Crystals that contain zinc: effective hole mass, mean nearest-neighbour distance and minimum direct gap

This entry records effective hole mass, mean nearest-neighbour distance and minimum direct gap for 11 crystals that contain zinc. None of the values are measured: each comes from an LDA calculation in VASP 6.6.1.

| crystal | hole mass (mₑ) | mean nearest-neighbour distance (Å) | minimum direct gap (eV) |
|---|---|---|---|
| Ta2Zn4O9 (P-3c1) | 1.46 | 1.938 | 3.0 |
| MgZn2S3 (Cc) | 0.44 | 2.317 | 2.5 |
| MgZn2S3 (Imm2) | 0.44 | 2.317 | 2.5 |
| MgZn3Be2Se6 (P31m) | 0.36 | 2.310 | 2.1 |
| ZnCdSn2O6 (R3) | 2.37 | 2.046 | 1.4 |
| Zn6Te3SeS2 (Cm) | 0.26 | 2.401 | 1.0 |
| ZnSiN2 (P3m1) | 0.72 | 1.770 | 0.9 |
| Zn4Si3GeAs8 (P-4) | 0.13 | 2.377 | 0.8 |
| ZnCd5Te6 (P3m1) | 0.16 | 2.736 | 0.6 |
| MgZn2CdO4 (P3m1) | 0.64 | 1.968 | 0.6 |
| Zn2TeSe (P3m1) | 0.20 | 2.465 | 0.4 |

Effective hole mass and mean nearest-neighbour distance broadly run against each other here: a larger effective hole mass usually comes with a smaller mean nearest-neighbour distance. It does not hold for ZnCdSn2O6 against ZnSiN2: effective hole mass 2.37 mₑ against 0.72 mₑ, but mean nearest-neighbour distance 2.046 Å against 1.770 Å, so the mean nearest-neighbour distance of ZnCdSn2O6 is larger. Of the crystals listed, ZnCd5Te6 has the largest mean nearest-neighbour distance, at 2.736 Å, whilst ZnSiN2 has the smallest, at 1.770 Å.